Crystals of space group I4_1/amd: effective electron mass, formation energy, band gap and volume per atom

Each row of the table is one of 10 crystals of space group I4_1/amd, and the columns give the effective electron mass, formation energy, band gap and volume per atom. These numbers were not measured but calculated, with PBEsol in Quantum ESPRESSO.

| crystal | electron mass (mₑ) | formation energy (eV/atom) | band gap (eV) | volume per atom (Å³) |
|---|---|---|---|---|
| BaAg2O2 | 0.968 | -1.15 | 1.85 | 18.14 |
| ZnCr2O4 | 0.897 | -1.91 | 1.18 | 10.11 |
| KScO2 | 0.785 | -2.50 | 2.61 | 13.66 |
| ZrO2 | 0.609 | -3.50 | 3.91 | 14.19 |
| HfO2 | 0.599 | -3.60 | 4.51 | 13.92 |
| LiYO2 | 0.477 | -3.00 | 4.32 | 12.55 |
| YGaN2 | 0.408 | -0.93 | 1.56 | 12.25 |
| Li3GaN2 | 0.359 | -0.40 | 1.67 | 11.29 |
| SrLi4N2 | 0.270 | -0.51 | 1.00 | 13.63 |
| Li3AlN2 | 0.148 | -0.51 | 0.50 | 10.17 |

The crystal with the largest band gap is HfO2 (4.51 eV), and the one with the smallest band gap is Li3AlN2 (0.50 eV). There is a tendency in the table: where the band gap is larger, the formation energy is usually lower. It is a tendency, not a strict law, so some crystals may not follow it. We can see an exception when we compare Li3GaN2 with ZnCr2O4. Li3GaN2 has the larger band gap (1.67 eV against 1.18 eV), and yet its formation energy of -0.40 eV/atom is higher than the -1.91 eV/atom of ZnCr2O4.